For 12 crystals of space group P4_2/mmc the table gives minimum optical phonon frequency, maximum zone-centre phonon frequency without LO shift, formation energy and density. The numbers were calculated with PET-MAD-S 1.6, run in UPET.

\begin{tabular}{lrrrr}
\hline
crystal & min. optical phonon at Γ (cm⁻¹) & max. phonon at Γ, no LO shift (cm⁻¹) & formation energy (eV/atom) & density (g/cm³) \\
\hline
KSrN & -254 & 503.5 & 0.2331 & 2.988 \\
LiPbN & -170 & 730.2 & 0.1591 & 7.477 \\
SrHgN & 53 & 516.4 & -0.1865 & 7.787 \\
LiPbP & -141 & 590.2 & -0.1923 & 5.184 \\
TaPtMo2 & 38 & 260.2 & -0.2248 & 14.732 \\
NbPtMo2 & 56 & 303.1 & -0.2286 & 12.386 \\
LiPbAs & -138 & 544.8 & -0.2604 & 5.700 \\
SrInN & -207 & 559.5 & -0.3085 & 5.574 \\
SrAgN & 37 & 649.0 & -0.3446 & 5.875 \\
TiPtMo2 & 57 & 370.7 & -0.3504 & 11.549 \\
ZrH & 156 & 1438.5 & -0.4706 & 5.820 \\
PtS & 108 & 475.1 & -0.5684 & 10.122 \\
\hline
\end{tabular}

ZrH has the highest minimum optical phonon frequency in the table, 156 cm⁻¹, while KSrN has the lowest, -254 cm⁻¹. On the whole, the crystals with a higher minimum optical phonon frequency are the ones with a lower formation energy.

Take SrHgN and SrInN: the minimum optical phonon frequency is higher for SrHgN (53 cm⁻¹ against -207 cm⁻¹), but the formation energy is higher (-0.1865 eV/atom against -0.3085 eV/atom). Here only one element changes, down a group, and the minimum optical phonon frequency rises every time: LiPbN -170 cm⁻¹, LiPbP -141 cm⁻¹, LiPbAs -138 cm⁻¹. We write imaginary phonon frequencies as negative numbers in this table. So a negative entry says the structure is not stable in the form shown.